## Calculated maximum atomic spin moment and gap between filled and empty levels of point defects in crystals that contain boron

For 6 point defects in crystals that contain boron, the table gives the maximum atomic spin moment and gap between filled and empty levels, all calculated in VASP 6.6.1 at the PBE+D3(BJ) level.

```
crystal,crystal structure,defect,max. spin moment of an atom (μB),gap between filled and empty levels (eV)
Al2GaB3P3N3,P-62m,"P vacancy, cell of 35 atoms",0.09,0.00
NaBH8O7,P-1,"H vacancy (site 2 of 8), cell of 33 atoms",0.46,0.59
AlB3P2N2,Cm,"B vacancy (site 1 of 3), cell of 31 atoms",0.26,0.25
GaBPN,P-6m2,"C-doped, cell of 36 atoms",0.34,0.19
AlBN2,Cm,11.1% Zn,0.20,0.00
AlBPN,P-6m2,"P vacancy, cell of 47 atoms",0.07,0.00
```

There is a general tendency here: the gap between filled and empty levels is mostly larger where the maximum atomic spin moment is larger. Compare C-doped GaBPN with the B vacancy in AlB3P2N2. Although the maximum atomic spin moment of C-doped GaBPN is larger (0.34 μB against 0.26 μB), its gap between filled and empty levels is smaller, at 0.19 eV against 0.25 eV.